# Computed band gaps for crystals that contain antimony

For 16 crystals that contain antimony, the band gaps were calculated with HSE06@PBE using GPAW. The results are tabulated below. Before these calculations, the structures were relaxed with PBEsol. No calculation was needed for the mean atomic mass, which followed from the formula.

\begin{tabular}{lrrr}
\hline
crystal & structure & band gap (eV) & mean atomic mass (u) \\
\hline
Sb2O3 & P-42\_1c & 2.8 & 58 \\
TaSbO5 & Pmma & 1.7 & 55 \\
NaSbTeSe & R3m & 1.4 & 88 \\
Cs4NaLiSb2Cl12 & I4/mmm & 1.7 & 62 \\
B4SbAsP2 & Pmm2 & 1.3 & 38 \\
Al5In2Sb6As & Cm & 1.3 & 84 \\
Ta2SbAsO8 & P1 & 3.8 & 57 \\
B3SbAs2 & P3m1 & 1.3 & 51 \\
Al3SbP2 & P3m1 & 0.8 & 44 \\
SbPO4 & P2\_1/m & 4.9 & 36 \\
Ta3SbO10 & Pmm2 & 2.9 & 59 \\
Ga6SbAsP4 & Pm & 1.2 & 62 \\
Li2Zn2SbP & P-4m2 & 0.9 & 50 \\
InAlSb2 & Pmc2\_1 & 1.2 & 96 \\
SrPbSb4O12 & P-31m & 3.7 & 54 \\
Ca4BiSbO & I4mm & 1.7 & 72 \\
\hline
\end{tabular}

In this set, the mean atomic mass did not follow the band gap in any clear way. Across the table, the band gap ranged from 0.8 eV for Al3SbP2 to 4.9 eV for SbPO4. The mean band gap was 3.1 eV for the 7 crystals that contain oxygen and 1.2 eV for all other entries.